# Calculated density, minimum direct gap and mean nearest-neighbour distance of crystals that contain gold

In this table you will find 9 crystals that contain gold. I computed their density, minimum direct gap and mean nearest-neighbour distance with r2SCAN, running VASP. The column with the mean atomic mass needs no calculation, since the formula already fixes it.

| crystal | mean atomic mass (u) | density (g/cm³) | minimum direct gap (eV) | mean nearest-neighbour distance (Å) |
|---|---|---|---|---|
| AuCSN (P6_3mc) | 64 | 5.0 | 1.4 | 1.5133 |
| In4AgAu3O8 (Imm2) | 80 | 9.0 | 0.3 | 2.0882 |
| NaAuO2 (C2/m) | 63 | 7.9 | 1.9 | 2.1113 |
| NaSr2AuO4 (P4/mmm) | 57 | 6.4 | 1.8 | 2.2016 |
| AlAuS2 (R-3m) | 72 | 6.2 | 2.5 | 2.3253 |
| CsAuCl3 (I4/mmm) | 87 | 4.8 | 0.8 | 2.6109 |
| ScAuGe (half-Heusler) | 105 | 8.6 | 1.0 | 2.7014 |
| LiAuTe4 (P2/c) | 119 | 6.6 | 0.8 | 2.7109 |
| Y3Au3Sb4 (I-43d) | 134 | 9.2 | 0.9 | 2.8580 |

- The mean nearest-neighbour distance ranges from 1.5133 Å for AuCSN up to 2.8580 Å for Y3Au3Sb4.
- Where the mean nearest-neighbour distance is larger, the mean atomic mass is mostly higher as well.
- I would point to NaSr2AuO4 and AuCSN as a case that goes against this. Although NaSr2AuO4 has the larger mean nearest-neighbour distance (2.2016 Å, compared with 1.5133 Å), its mean atomic mass (57 u) is lower than that of AuCSN (64 u).